Crystals of space group P4/nmm that contain phosphorus and their calculated lattice parameter a and density

The following values are calculated, not measured: lattice parameter a and density for 8 crystals of space group P4/nmm that contain phosphorus, obtained with r2SCAN in GPAW.

| crystal | a (Å) | density (g/cm³) |
|---|---|---|
| KMgP | 4.45 | 2.1 |
| SrSbP | 4.44 | 4.6 |
| SrSnP | 4.38 | 4.6 |
| SrAlP | 4.29 | 3.0 |
| MgAuP | 4.08 | 7.8 |
| MgAgP | 3.96 | 5.1 |
| MgCuP | 3.83 | 4.4 |
| LiBeP | 3.62 | 2.0 |

At the upper end of the lattice parameter a values is KMgP with 4.45 Å. At the lower end is LiBeP with 3.62 Å. Within this table, knowing the lattice parameter a of a crystal tells one little about its density.

Going down the group in the series MgCuP 3.83 Å, MgAgP 3.96 Å, MgAuP 4.08 Å, the lattice parameter a increases at every step. A mean lattice parameter a of 4.37 Å is found for the 3 crystals that contain strontium, compared with 3.99 Å for the remainder. With lattice parameters a of 4.45 Å and 4.44 Å, KMgP and SrSbP hardly differ in this respect, whereas their densities of 2.1 g/cm³ and 4.6 g/cm³ do.